# Density of states near the Fermi level and work function of films that contain titanium

This table contains 17 films that contain titanium with their density of states near the Fermi level and work function, calculated with LDA in CP2K 2026.2. All structures had been relaxed beforehand using r2SCAN.

```
crystal          crystal structure    film  DOS within 0.2 eV of the Fermi level (states/eV per atom)  work function (eV)
ZrTi2CN2(110)                 I4mm   4.4 Å                                                       0.48               3.152
Ti4VN5(001)                   Immm  14.8 Å                                                       0.48               3.476
ZrTiC2(11-20)                 R-3m   6.4 Å                                                       0.21               3.626
ZrTiN2(11-20)                P-6m2   6.1 Å                                                       0.54               3.690
Ti3MoN2(100)                  Imm2   4.1 Å                                                       0.82               3.740
Ti2GaC(10-10)             P6_3/mmc  13.2 Å                                                       0.56               3.754
Ti2VMoN2(100)                 Imm2   8.0 Å                                                       0.86               3.783
Ti3CN2(100)                   C2/m  13.5 Å                                                       0.36               3.880
ZrTi2N3(001)                  Immm   4.6 Å                                                       0.56               3.898
TiAl2(010)                    Pmmn   7.5 Å                                                       0.80               4.027
Ti3Al2Mo(10-10)              P-3m1  15.4 Å                                                       0.69               4.029
TiFe(110)                CsCl type   4.1 Å                                                       1.39               4.373
TiAl(101)                   P4/mmm   6.9 Å                                                       1.27               4.464
Ti2Ni2SiGe(010)             P2_1/m   3.7 Å                                                       0.88               4.566
TiSi2(001)                    Cmcm   7.1 Å                                                       0.46               4.639
TiB2(10-11)                 P6/mmm  10.1 Å                                                       0.32               4.863
TiNi3(0001)               P6_3/mmc  18.5 Å                                                       0.41               5.149
```

The values of work function give no clear indication of density of states near the Fermi level here. Of all entries, TiFe(110) has the highest density of states near the Fermi level, at 1.39 states/eV per atom, and ZrTiC2(11-20) the lowest, at 0.21 states/eV per atom. Crystals that contain carbon (4 entries) have a mean density of states near the Fermi level of 0.40 states/eV per atom, the others one of 0.73 states/eV per atom.